The maximum atomic spin moment and density of states near the Fermi level given below for 8 crystals that contain nickel come from calculations with PBE in FLEUR MaX-R8.1. All structures were relaxed with PBEsol before these calculations. The column of mean atomic masses is derived from the formulas, not from the calculations.

```
crystal                mean atomic mass (u)  max. spin moment of an atom (μB)  DOS within 0.2 eV of the Fermi level (states/eV per atom)
NiPt (WC type)                       126.89                               0.8                                                        1.7
FeNiRu2 (C2/m)                        79.17                               2.1                                                        1.2
Co2NiRu3 (Cmmm)                       79.96                               0.9                                                        1.2
Mn2FeNi (P4/mmm)                      56.10                               2.8                                                        0.9
Fe5CoNiPt (P4/mmm)                    73.99                               2.7                                                        1.0
FeNiPt (P3m1)                        103.21                               2.8                                                        0.9
Co2NiRh (R-3m)                        69.87                               1.8                                                        1.3
NiReBi (half-Heusler)                151.29                               1.6                                                        1.1
```

There is a general tendency for the density of states near the Fermi level to be lower where the maximum atomic spin moment is larger. FeNiRu2 and NiReBi run against this tendency. Although the maximum atomic spin moment of FeNiRu2 is larger, 2.1 μB as against 1.6 μB, its density of states near the Fermi level (1.2 states/eV per atom) is higher than that of NiReBi (1.1 states/eV per atom). The 4 crystals that contain iron have a mean maximum atomic spin moment of 2.6 μB, compared with 1.3 μB for the others.